### Longitudinal speed of sound, density, formation energy and mean nearest-neighbour distance of crystals of two elements

What follows are the calculated longitudinal speed of sound, density, formation energy and mean nearest-neighbour distance of 18 crystals of two elements. The method was MACE-MPA-0, and the program was MACE.

| crystal | longitudinal speed of sound (km/s) | density (g/cm³) | formation energy (eV/atom) | mean nearest-neighbour distance (Å) |
|---|---|---|---|---|
| ErLu (WC type) | 3.05 | 9.5 | 0.001 | 3.43 |
| CdS (rock salt) | 4.41 | 5.7 | -0.513 | 2.75 |
| ThNi2 (cubic Laves) | 3.40 | 11.7 | -0.348 | 2.75 |
| NiPt3 (Cu3Au type) | 4.32 | 18.3 | -0.062 | 2.74 |
| WMo (CsCl type) | 6.00 | 14.7 | -0.004 | 2.74 |
| In3Ir2 (P-3m1) | 3.88 | 12.1 | -0.152 | 2.74 |
| NiIr3 (Cu3Au type) | 5.42 | 19.1 | 0.075 | 2.69 |
| Cu3Ag (Cu3Au type) | 4.36 | 9.1 | 0.087 | 2.68 |
| CuIr (P4/mmm) | 4.37 | 16.0 | 0.263 | 2.66 |
| CoPt (WC type) | 4.81 | 15.4 | -0.037 | 2.65 |
| NiW (P4/mmm) | 5.29 | 15.0 | 0.058 | 2.65 |
| CuRu3 (Pmm2) | 6.09 | 11.4 | 0.222 | 2.61 |
| VAl3 (I4/mmm) | 7.71 | 3.8 | -0.265 | 2.60 |
| VCu3 (P6_3/mmc) | 4.98 | 7.9 | 0.170 | 2.60 |
| NbCo3 (Cu3Au type) | 6.41 | 9.2 | -0.149 | 2.58 |
| CoTc (C2/m) | 6.30 | 10.4 | 0.060 | 2.54 |
| Ni5Cu (Cm) | 5.63 | 8.9 | 0.033 | 2.48 |
| Sn3N4 (Fd-3m) | 6.03 | 7.4 | 0.124 | 2.13 |

The longitudinal speed of sound is highest for VAl3 (7.71 km/s) and lowest for ErLu (3.05 km/s). Crystals with a higher longitudinal speed of sound tend to have a smaller mean nearest-neighbour distance.

WMo and CoPt go against this tendency. WMo has the higher longitudinal speed of sound, 6.00 km/s against 4.81 km/s. Yet its mean nearest-neighbour distance is larger, 2.74 Å against 2.65 Å. WMo and Sn3N4 have nearly the same longitudinal speed of sound, 6.00 km/s and 6.03 km/s. Their mean nearest-neighbour distance differs clearly, 2.74 Å against 2.13 Å.